### Calculated values of band gap and effective electron mass across crystals of three elements

The table below lists the band gap and effective electron mass of 13 crystals of three elements, calculated with LDA in CP2K 2026.2. Structural relaxation was carried out separately, using PBE+D3(BJ), before the properties were calculated. Unlike the other columns, the mean atomic mass requires no calculation, as it is fixed by the formula.

\begin{tabular}{lrrrr}
\hline
crystal & structure & band gap (eV) & electron mass (mₑ) & mean atomic mass (u) \\
\hline
Ga3Se2S & Cm & 0.713 & 0.11 & 66.53 \\
ZnCd3Se4 & I-42m & 0.509 & 0.12 & 89.81 \\
CaMg2I6 & C2/m & 3.309 & 0.30 & 94.45 \\
SbSI & Pnma & 1.425 & 0.31 & 93.57 \\
B4PN3 & Imm2 & 0.492 & 0.32 & 14.53 \\
Sb2SeS2 & Pnma & 0.832 & 0.35 & 77.32 \\
SbAs7S12 & Pm & 0.765 & 0.36 & 51.55 \\
MgSn3O4 & P4mm & 0.981 & 0.44 & 55.55 \\
ZnSn3O4 & Pmm2 & 0.614 & 0.48 & 60.69 \\
AlB7N8 & Amm2 & 2.156 & 0.58 & 13.42 \\
V2Mo2O11 & R-3m & 0.616 & 0.59 & 31.32 \\
InB7N8 & Amm2 & 0.311 & 0.60 & 18.91 \\
ScHS2 & Cmc2\_1 & 0.949 & 0.65 & 27.52 \\
\hline
\end{tabular}

- There is a broad tendency for a higher mean atomic mass to go with a smaller effective electron mass.
- The tendency does not hold for ZnSn3O4 and B4PN3. The mean atomic mass is 60.69 u for ZnSn3O4 and 14.53 u for B4PN3, while the effective electron mass is 0.48 mₑ and 0.32 mₑ respectively, so the effective electron mass of ZnSn3O4 is larger.
- ScHS2 tops the table for effective electron mass with 0.65 mₑ, while Ga3Se2S comes last with 0.11 mₑ.